All values of density and elastic constant C11 in the table refer to 10 crystals of four elements and were computed with UPET at the PET-OMat-S level.

| crystal | density (g/cm³) | C11 (GPa) |
|---|---|---|
| V2CoIrSi8 (R3m) | 5.470 | 190.19 |
| HfTi3C3N (R3m) | 7.245 | 468.61 |
| Hf4TiNbN6 (P3m1) | 11.556 | 428.63 |
| MnGa2Pt4Re (R-3m) | 15.612 | 235.94 |
| LaGaNi2Si (I4mm) | 6.879 | 158.16 |
| AlIn2BAs4 (P3m1) | 4.893 | 88.26 |
| InBSbN (R3m) | 6.117 | 158.02 |
| GaBiAsP (P3m1) | 5.587 | 85.99 |
| LaMnRuSi2 (I-4m2) | 6.611 | 205.40 |
| CdGeAsN (P3m1) | 5.635 | 120.60 |

- The highest elastic constant C11 in the table is found for HfTi3C3N, at 468.61 GPa, and the lowest for GaBiAsP, at 85.99 GPa.
- Across the table, the elastic constant C11 generally follows the density: where the density is higher, the elastic constant C11 is usually higher too.
- For MnGa2Pt4Re and HfTi3C3N the tendency does not hold. With 15.612 g/cm³, the density of MnGa2Pt4Re is higher than the 7.245 g/cm³ of HfTi3C3N, yet its elastic constant C11, 235.94 GPa, is lower than 468.61 GPa.
- Averaged over the 3 crystals that contain arsenic, the elastic constant C11 is 98.28 GPa, compared with 263.56 GPa for the others.